## Table of band gaps for crystals of space group P3m1 that contain lead

For 14 crystals of space group P3m1 that contain lead, I calculated the band gaps with WC in GPAW, and the results are in the table below. All structures had been relaxed beforehand with PBEsol. The average atomic mass column needs no calculation beyond the formula itself. Keep in mind that WC tends to give band gaps smaller than those measured.

| crystal | mean atomic mass (u) | band gap (eV) |
|---|---|---|
| HgPb5TeSe5 | 146.59 | 0.00 |
| ZnHgPbS3 | 94.89 | 0.67 |
| ZnPbTeSe | 119.79 | 0.43 |
| ZnPb2Se3 | 119.45 | 0.55 |
| HgSnPbS3 | 103.78 | 0.00 |
| Si2Pb | 87.79 | 0.00 |
| Pb3TeSeS | 143.37 | 0.38 |
| Si3Pb3C2 | 91.23 | 0.00 |
| Zn5PbTe5Se | 104.26 | 0.17 |
| CdSnPbS3 | 89.08 | 0.32 |
| Zn2Pb2SeS3 | 90.04 | 0.61 |
| VMnPbAs | 97.00 | 0.00 |
| MgPbTeSe | 109.52 | 0.91 |
| CdPbTeSe | 131.55 | 0.55 |

Although Si3Pb3C2 and Zn2Pb2SeS3 are nearly matched in mean atomic mass (91.23 u and 90.04 u), their band gap is quite different, 0.00 eV for Si3Pb3C2 and 0.61 eV for Zn2Pb2SeS3. As far as this table goes, knowing the mean atomic mass tells you little about the band gap. Taking the 8 crystals that contain selenium, the mean band gap is 0.45 eV, against 0.17 eV for the rest.